Below you'll find outward shift of the neighbours, defect formation energy and maximum shift of a host atom for 18 lanthanum vacancies. These are calculated values. I used UPET 0.3.1 with PET-OMat-S.

| crystal | crystal structure | defect | mean outward shift of neighbours (Å) | defect formation energy (eV) | max. shift of a host atom (Å) |
|---|---|---|---|---|---|
| Th3LaZn2 | Fmm2 | La vacancy, cell of 23 atoms | -0.03 | 2.2 | 0.2 |
| LaRu2As2 | I4/mmm | La vacancy, cell of 24 atoms | 0.02 | 3.1 | 0.1 |
| La5Sb3 | P6_3/mcm | La vacancy (5-fold site), cell of 31 atoms | 0.08 | 2.0 | 0.1 |
| LaNi5 | P6/mmm | La vacancy, cell of 35 atoms | -0.09 | 4.5 | 0.3 |
| LaCI | – | La vacancy, sheet, cell of 23 atoms | 0.18 | 4.1 | 0.4 |
| LaScH4 | R-3m | La vacancy, cell of 23 atoms | 0.12 | 2.8 | 0.3 |
| La3InN | Pm-3m | La vacancy, cell of 39 atoms | 0.13 | 1.9 | 0.2 |
| LaLuCO | R3m | La vacancy, cell of 27 atoms | 0.15 | 4.6 | 0.2 |
| LaNi2B2C | I4/mmm | La vacancy, cell of 29 atoms | 0.02 | 4.3 | 0.1 |
| LaH2 | fluorite | La vacancy, cell of 47 atoms | 0.32 | 1.2 | 0.3 |
| La2Ti2O7 | Fd-3m | La vacancy, cell of 43 atoms | -0.06 | 11.7 | 0.2 |
| LaMn2Ge2 | I4/mmm | La vacancy, cell of 24 atoms | -0.01 | 3.8 | 0.0 |
| La2Sb | I4/mmm | La vacancy (8-fold site), cell of 29 atoms | -0.17 | -1.0 | 0.5 |
| CaLaSn | P6_3/mmc | La vacancy, cell of 35 atoms | -0.06 | 0.6 | 0.5 |
| La4Sb3 | I-43d | La vacancy, cell of 27 atoms | -0.02 | 1.7 | 0.3 |
| La2C3 | I-43d | La vacancy, cell of 39 atoms | 0.22 | 2.1 | 0.3 |
| LaScAl2O6 | Imm2 | La vacancy, cell of 39 atoms | 0.06 | 12.1 | 0.1 |
| LaNi2Si | R-3m | La vacancy, cell of 31 atoms | -0.01 | 3.3 | 0.2 |

The La vacancy in LaH2 has the largest outward shift of the neighbours, at 0.32 Å. The La vacancy in La2Sb has the smallest, at -0.17 Å. Sorting by maximum shift of a host atom doesn't put the outward shifts of the neighbours in any clear order. I split the table. The 4 crystals that contain carbon average 0.14 Å in outward shift of the neighbours. The remaining ones average 0.02 Å.

These are neutral defects. Their energies count atoms as exchanged with the pure elements.